**Computed volumes per atom for crystals of space group I422**

Below are calculated values for 13 crystals of space group I422. The table gives the volumes per atom, computed with PBE in SIESTA. The mean atomic mass is not a result of the calculations. It follows from the formula.

```
crystal   mean atomic mass (u)  volume per atom (Å³)
Al4CoNi                   37.6                 14.13
Al4CuRu                   45.4                 15.55
Al4CuRh                   45.7                 15.41
Al4CoPt                   60.3                 15.38
YAl3Te4                   85.0                 27.47
In4NiCu                   96.9                 19.56
YGa3Te4                  101.1                 27.64
In4CuPd                  104.9                 20.90
In4CuAg                  105.1                 22.04
LaGa3Te4                 107.3                 28.76
LuGa3Te4                 111.8                 27.11
YIn3Te4                  118.0                 30.24
In4CuAu                  120.0                 21.90
```

Crystals with a larger volume per atom mostly have a higher mean atomic mass as well. YGa3Te4 and In4CuAu go against this. YGa3Te4 has a larger volume per atom (27.64 Å³ against 21.90 Å³), yet its mean atomic mass is lower (101.1 u against 120.0 u). YAl3Te4 and In4CuPd also break the trend. YAl3Te4 has the larger volume per atom (27.47 Å³ against 20.90 Å³), but its mean atomic mass is lower (85.0 u against 104.9 u).